Computed volume per atom, minimum optical phonon frequency and longitudinal speed of sound of selected crystals that contain chromium

This table holds calculated volume per atom, minimum optical phonon frequency and longitudinal speed of sound for 14 crystals that contain chromium. The calculations used SevenNet-0 as implemented in SevenNet 0.13.0.

| crystal | volume per atom (Å³) | min. optical phonon at Γ (cm⁻¹) | longitudinal speed of sound (km/s) |
|---|---|---|---|
| CrMoSi2 (P2_1) | 13.5 | 99.5 | 5.88 |
| NaCrTe2 (R-3m) | 26.6 | 84.4 | 3.27 |
| NbCr2C3 (P-3m1) | 9.4 | 70.4 | 7.74 |
| YCrO3 (R3c) | 11.6 | 114.3 | 6.40 |
| Zr2Ti2CrN5 (Immm) | 10.7 | 55.7 | 7.91 |
| TaCrO4 (Cmcm) | 13.3 | 88.7 | 4.67 |
| ZnCrAlFe (P4mm) | 12.8 | 116.7 | 5.01 |
| CrInCN (P4/mmm) | 11.7 | −272.1 | 6.45 |
| CrMoN2 (P3m1) | 9.7 | 50.4 | 7.28 |
| ZrTiCrN3 (I4mm) | 10.4 | 112.9 | 7.82 |
| Ti5Cr2N7 (C2/m) | 9.4 | 82.3 | 7.91 |
| Ta3Cr2WC6 (P3) | 11.0 | 50.0 | 5.04 |
| Ta2CrC3 (Immm) | 10.6 | 82.5 | 6.20 |
| Hf2Nb2CrN5 (R3m) | 10.9 | 55.6 | 5.56 |

Although Zr2Ti2CrN5 and Hf2Nb2CrN5 are close in volume per atom (10.7 Å³ and 10.9 Å³), the longitudinal speed of sound of Zr2Ti2CrN5 is 7.91 km/s and that of Hf2Nb2CrN5 is 5.56 km/s. In most cases, the longitudinal speed of sound is lower where the volume per atom is larger. Zr2Ti2CrN5 has a larger volume per atom than CrMoN2 (10.7 Å³ against 9.7 Å³). Its longitudinal speed of sound is nevertheless higher: 7.91 km/s against 7.28 km/s. Mean longitudinal speed of sound: 7.88 km/s for the 3 crystals that contain titanium, 5.77 km/s for the rest.

Where the phonon table gives a negative frequency, the frequency is imaginary, and the structure is not stable in the form computed.